### Point defects in crystals that contain ruthenium: maximum atomic spin moment and density of states near the Fermi level

Calculations with PBE in VASP provide the maximum atomic spin moment and density of states near the Fermi level of the 15 point defects in crystals that contain ruthenium gathered in the table below.

| crystal | crystal structure | defect | max. spin moment of an atom (μB) | DOS within 0.4 eV of the Fermi level (states/eV per atom) |
|---|---|---|---|---|
| CoRu2Sn | Heusler | Mn-doped, cell of 32 atoms | 3.201 | 1.329 |
| FeRu2Si | Heusler | Pd-doped, cell of 32 atoms | 3.001 | 0.705 |
| AlAgRhRu | F-43m | Fe-doped, cell of 32 atoms | 2.885 | 1.079 |
| MnBe4Ru | P6_3mc | Be-on-Ru antisite, cell of 36 atoms | 2.718 | 0.415 |
| NiRu3 | P-6m2 | Fe-doped, +1% biaxial strain in the (0001) plane, cell of 36 atoms | 2.596 | 1.059 |
| Sr2RuSnO6 | I4/m | 16.7% N | 1.634 | 0.268 |
| BaSrRu2O6 | Imm2 | 8.33% N | 1.337 | 0.483 |
| Al4CoRhRu2 | P4/mmm | 12.5% Mo | 1.233 | 0.484 |
| Au4Ru | R-3m | 14.3% Pt, +1.5% biaxial strain in the (0001) plane | 0.969 | 0.643 |
| Al7Ni6Ru | P4/mmm | 8.33% Fe | 0.952 | 0.476 |
| Co3RuSi3Ge | R3 | Fe-doped, cell of 32 atoms | 0.694 | 0.543 |
| Ti3CoRuMo | P4mm | 8.33% Ta, +0.5% biaxial strain in the (001) plane | 0.574 | 0.769 |
| GaRu3 | P6_3/mmc | Al-doped, cell of 24 atoms | 0.241 | 1.311 |
| IrRu3O8 | Pmmm | Cr-doped, cell of 24 atoms | 0.001 | 0.688 |
| Co3RuSi4 | R3 | 25% Bi | 0.000 | 0.570 |

No clear connection between the maximum atomic spin moment and the density of states near the Fermi level can be made out in this table. The densities of states near the Fermi level range from 0.268 states/eV per atom for Sr2RuSnO6 with 16.7% N up to 1.329 states/eV per atom for Mn-doped CoRu2Sn. A mean density of states near the Fermi level of 0.480 states/eV per atom is found for the 3 crystals that contain oxygen, and of 0.782 states/eV per atom for the rest.